The table lists change in volume per atom, distance to the site's neighbours and substitution energy for 16 point defects in crystals that contain magnesium, all calculated at the SevenNet-l3i5 level with SevenNet 0.13.0.

```
crystal,crystal structure,defect,change in volume (%),mean distance to neighbours (Å),substitution energy (eV)
MgO2,Pa-3,"Se-doped, cell of 48 atoms",2.7,1.7818,2.65
Mg3AlGaO6,R3m,"N-doped, cell of 44 atoms",0.5,1.8416,4.23
MgAlGaO4,Imma,"Cu-doped, cell of 28 atoms",-0.2,1.9894,5.01
MgZn2O3,P3m1,"H-doped, cell of 24 atoms",1.0,2.0647,4.85
MgSiO3,C2/c,"Bi-doped, cell of 40 atoms",5.9,2.1183,7.18
Mg2CdSeS2,Cmc2_1,"Be-doped, cell of 36 atoms",-2.4,2.2127,1.10
MgCu2O3,Pmmn,"As-doped, cell of 48 atoms",3.0,2.3100,4.76
Mg3CdO4,P4/mmm,"F-doped, −1% biaxial strain in the (001) plane, cell of 32 atoms",2.3,2.3277,0.45
MgZn3O4,P3m1,"Cl-doped, cell of 32 atoms",3.7,2.4053,2.00
NaMgBO3,C2/c,"Li-doped, cell of 36 atoms",-0.9,2.4526,-0.03
MgCu2,cubic Laves,"Zn-doped, cell of 24 atoms",0.8,2.4890,-0.31
Lu2MgS4,spinel,"Cd-doped, cell of 28 atoms",0.8,2.5615,1.50
Mg4Se3S,R3m,"Cl-doped, cell of 32 atoms",-0.4,2.6619,-0.35
LiMgPtSn,F-43m,"Ti-doped, cell of 32 atoms",-0.5,2.7641,-0.39
MgTe,wurtzite,"Br-doped, −0.5% biaxial strain in the (0001) plane, cell of 36 atoms",-0.2,2.9354,-0.40
CeMgPd,P-62m,"Cu-doped, cell of 27 atoms",-0.4,3.0211,1.33
```

Crystals with a higher substitution energy mostly have a smaller distance to the site's neighbours, though not in every case. Not every pair fits. Bi-doped MgSiO3 has 7.18 eV for the substitution energy and Se-doped MgO2 has 2.65 eV, but the distance to the site's neighbours of Bi-doped MgSiO3 (2.1183 Å) is larger than that of Se-doped MgO2 (1.7818 Å). Energies below refer to neutral defects and to atoms exchanged with the pure elements.